Below are 8 arsenic-doped crystals that contain sulfur with their change in volume per atom and distance to the site's neighbours. All values were calculated in the unnamed plane-wave code at the PBE level.

| crystal | crystal structure | defect | change in volume (%) | mean distance to neighbours (Å) |
|---|---|---|---|---|
| Pb3TeS2 | P-3m1 | As-doped, cell of 24 atoms | -2.4 | 3.0529 |
| CdHgTeS | P-4m2 | As-doped, cell of 32 atoms | 0.3 | 2.6154 |
| MgCd4Te4S | Cm | As-doped, cell of 50 atoms | -0.9 | 2.6116 |
| AlAgSeS | R3m | As-doped, +3% biaxial strain in the (0001) plane, cell of 28 atoms | 0.2 | 2.5534 |
| ZnCdSeS | Pmm2 | As-doped, cell of 32 atoms | 0.8 | 2.5191 |
| Zn2SeS | P3m1 | As-doped, +1% biaxial strain in the (0001) plane, cell of 36 atoms | 0.5 | 2.4223 |
| ZnS | P6_3mc | As-doped, cell of 36 atoms | 0.8 | 2.4160 |
| Cu2S | Cmcm | As-doped, cell of 24 atoms | 0.7 | 2.3430 |

In crystals whose change in volume per atom is larger, the distance to the site's neighbours is mostly smaller. Compare As-doped ZnCdSeS with As-doped Cu2S: As-doped ZnCdSeS has the larger change in volume per atom (0.8 % against 0.7 %) but the larger distance to the site's neighbours (2.5191 Å against 2.3430 Å). Mean change in volume per atom: -1.0 % for the 3 crystals that contain tellurium, 0.6 % for the rest.